The table below gives the minimum optical phonon frequency, band gap and density of 10 crystals of space group R-3 that contain fluorine, calculated with PBEsol in the unnamed plane-wave code.

```
crystal  min. optical phonon at Γ (cm⁻¹)  band gap (eV)  density (g/cm³)
CdPtF6                               110            2.2            6.250
LiAuF6                               106            2.1            5.211
PdSnF6                                54            0.0            4.415
MnNiF6                               128            0.9            4.096
RbSbF6                                52            5.1            3.954
MnCoF6                               104            0.0            3.917
MnFeF6                                21            0.0            3.408
RbPF6                                 27            7.3            3.229
MgZrF6                                26            6.9            2.992
MgTiF6                                14            4.7            2.709
```

As a rule, the crystals with a higher minimum optical phonon frequency also have a higher density, though the rule is not strict. A counterexample is MnNiF6, which has a higher minimum optical phonon frequency than LiAuF6 (128 cm⁻¹ against 106 cm⁻¹) and still a density that is lower (4.096 g/cm³ against 5.211 g/cm³).